# Mean nearest-neighbour distance, surface energy, ionisation energy and minimum direct gap across films that contain aluminium

We worked through 10 films that contain aluminium in GPAW, computing the mean nearest-neighbour distance, surface energy, ionisation energy and minimum direct gap of each with r2SCAN, and the results went into the table below.

```
crystal,crystal structure,film,mean nearest-neighbour distance (Å),surface energy (J/m²),ionisation energy (eV),minimum direct gap (eV)
AlGa2As3(11-20),P3m1,10.0 Å,2.441,0.77,5.345,1.5
AlIn2As3(100),I-4m2,10.5 Å,2.540,0.66,5.195,1.3
AlGa4As5(11-20),R3m,4.0 Å,2.394,0.59,5.588,2.2
AlTlAsP(11-20),P3m1,6.2 Å,2.442,0.53,5.419,1.1
AlAgO2(010),Pna2_1,10.3 Å,1.880,1.55,6.015,1.4
AlN(110),zinc blende,6.2 Å,1.821,2.48,5.897,3.2
AlP(110),zinc blende,9.7 Å,2.342,1.04,5.968,1.6
AlAs(001),Pa-3,13.9 Å,2.400,0.65,5.604,1.5
AlGaS3(001),C2/m,6.8 Å,2.242,0.69,6.958,2.6
GaAlAs2(11-20),R3m,8.0 Å,2.436,0.78,5.466,1.9
```

The largest minimum direct gap in the table belonged to AlN(110) (3.2 eV), and the smallest minimum direct gap belonged to AlTlAsP(11-20) (1.1 eV). When we lined up mean nearest-neighbour distance against minimum direct gap, the crystals with a larger mean nearest-neighbour distance mostly had a smaller minimum direct gap, though not in every case. One exception was GaAlAs2(11-20) against AlAgO2(010). GaAlAs2(11-20) had the larger mean nearest-neighbour distance (2.436 Å against 1.880 Å), yet its minimum direct gap was larger, 1.9 eV against 1.4 eV. The 6 crystals that contain arsenic had a mean minimum direct gap of 1.6 eV, compared with 2.2 eV for the others.